Point defects in crystals that contain bismuth and their gap between filled and empty levels and maximum atomic spin moment

The table below covers 6 point defects in crystals that contain bismuth. The gap between filled and empty levels and maximum atomic spin moment in it were calculated with HSE06, using VASP. The structures weren't relaxed again. They had been relaxed with r2SCAN+rVV10 before.

<table>
<tr><th>crystal</th><th>crystal structure</th><th>defect</th><th>gap between filled and empty levels (eV)</th><th>max. spin moment of an atom (μB)</th></tr>
<tr><td>ScGeBiTe4</td><td>R3m</td><td>Ti-doped, cell of 28 atoms</td><td>0.000</td><td>1.0</td></tr>
<tr><td>GeBi2Te4</td><td>R-3m</td><td>Ti-doped, cell of 28 atoms</td><td>1.017</td><td>0.9</td></tr>
<tr><td>SrBi2O4</td><td>C2/m</td><td>P-doped, cell of 28 atoms</td><td>1.445</td><td>0.4</td></tr>
<tr><td>BiSb3Se6</td><td>R3m</td><td>Si-doped, cell of 30 atoms</td><td>0.344</td><td>0.2</td></tr>
<tr><td>GeBi4Se7</td><td>P-3m1</td><td>Sn-doped, cell of 36 atoms</td><td>0.321</td><td>0.2</td></tr>
<tr><td>ScGeBi3Te7</td><td>P3m1</td><td>Bi vacancy (site 2 of 3), cell of 35 atoms</td><td>0.000</td><td>0.2</td></tr>
</table>

Knowing the maximum atomic spin moment of a crystal in this table doesn't really tell you much about its gap between filled and empty levels. Averaged over the 3 crystals that contain tellurium, the maximum atomic spin moment is 0.7 μB, while the others come to 0.3 μB.